Data for point defects in crystals that contain sulfur: defect formation energy, gap between filled and empty levels and maximum shift of a host atom

The 12 point defects in crystals that contain sulfur below are listed with their defect formation energy, gap between filled and empty levels and maximum shift of a host atom, computed by PBE in VASP.

```
crystal     crystal structure                                                   defect  defect formation energy (eV)  gap between filled and empty levels (eV)  max. shift of a host atom (Å)
Mg8TeSe3S4               P3m1                         S interstitial, cell of 49 atoms                         0.897                                     1.610                          1.147
MgZn3S4                  P3m1                S vacancy (site 1 of 4), cell of 31 atoms                         3.705                                     1.837                          0.881
MgZnSeS                  P3m1                              S vacancy, cell of 35 atoms                         3.620                                     1.553                          0.747
Zn2SeS                  P-4m2                              S vacancy, cell of 31 atoms                         3.467                                     1.773                          0.653
Sn2TeS3                  Ima2                S vacancy (site 1 of 2), cell of 23 atoms                         0.923                                     0.159                          0.554
CdS               zinc blende                              S vacancy, cell of 31 atoms                         1.397                                     1.593                          0.535
CrAuS2                   R-3m                         O interstitial, cell of 29 atoms                         0.992                                     0.640                          0.487
Sb4Te3S3                    –  S-on-Te antisite (site 1 of 3), sheet, cell of 20 atoms                        -0.382                                     0.869                          0.352
Mg3HgSe2S2               Pmm2                      Se-on-Hg antisite, cell of 32 atoms                         1.770                                     1.179                          0.275
ZnS                  wurtzite                        Li interstitial, cell of 37 atoms                         0.963                                     0.000                          0.139
WSeS                        –        Se vacancy (site 3 of 3), sheet, cell of 26 atoms                         2.491                                     1.176                          0.114
In2CdS4                spinel                             Cd vacancy, cell of 27 atoms                         3.712                                     0.000                          0.042
```

A larger maximum shift of a host atom mostly goes with a larger gap between filled and empty levels in these crystals. An exception is the S vacancy in Sn2TeS3: its maximum shift of a host atom is larger than that of the Se-on-Hg antisite in Mg3HgSe2S2 (0.554 Å against 0.275 Å), yet its gap between filled and empty levels is smaller (0.159 eV against 1.179 eV). Averaged over the 4 crystals that contain magnesium, the gap between filled and empty levels is 1.545 eV. The average over the others is 0.776 eV.

Each defect is neutral, and its energy counts the exchanged atoms against the pure elements.